### Table of volume per atom, elastic constant C11 and elastic constant C33 for crystals of space group R-3m

This table collects calculated values of volume per atom, elastic constant C11 and elastic constant C33 for 7 crystals of space group R-3m. The calculations used PBE as implemented in VASP.

```
crystal     volume per atom (Å³)  C11 (GPa)  C33 (GPa)
Sn2SeS                     26.40      88.73         76
ZnPbS2                     21.44      84.83        113
Li2TaCo3O8                  9.90     237.48        236
YAlN2                      11.57     328.20        404
Cd                         23.64      58.33         30
ZrSi5N8                     9.42     519.01        440
CaPbF4                     15.97      99.93        108
```

Of all crystals in the table, Sn2SeS has the largest volume per atom, at 26.40 Å³. The smallest volume per atom belongs to ZrSi5N8, at 9.42 Å³. Crystals with a higher elastic constant C33 tend to have a smaller volume per atom. Compare Sn2SeS with Cd. The elastic constant C33 is 76 GPa for Sn2SeS and 30 GPa for Cd. The volume per atom, however, is 26.40 Å³ for Sn2SeS and 23.64 Å³ for Cd, so it is larger for Sn2SeS.